We list 6 crystals of space group I4/mmm in the table below. Each row shows the density and maximum zone-centre phonon frequency without LO shift of one crystal. These values were computed with PBEsol in the unnamed plane-wave code.

| crystal | density (g/cm³) | max. phonon at Γ, no LO shift (cm⁻¹) |
|---|---|---|
| Sc3InN4 | 5.51 | 523 |
| V7Co | 6.94 | 314 |
| ThMn2Si2 | 8.26 | 388 |
| InAu4Sn2Sb | 11.66 | 144 |
| ThRu2Pb2 | 12.60 | 230 |
| AlIr7 | 20.34 | 281 |

Crystals with a higher density mostly have a lower maximum zone-centre phonon frequency without LO shift. Compare AlIr7 with InAu4Sn2Sb. The density is higher for AlIr7 (20.34 g/cm³ against 11.66 g/cm³). The maximum zone-centre phonon frequency without LO shift is higher for AlIr7 (281 cm⁻¹ against 144 cm⁻¹). This runs against the tendency. Among these crystals, the maximum zone-centre phonon frequency without LO shift is highest for Sc3InN4 (523 cm⁻¹). It is lowest for InAu4Sn2Sb (144 cm⁻¹).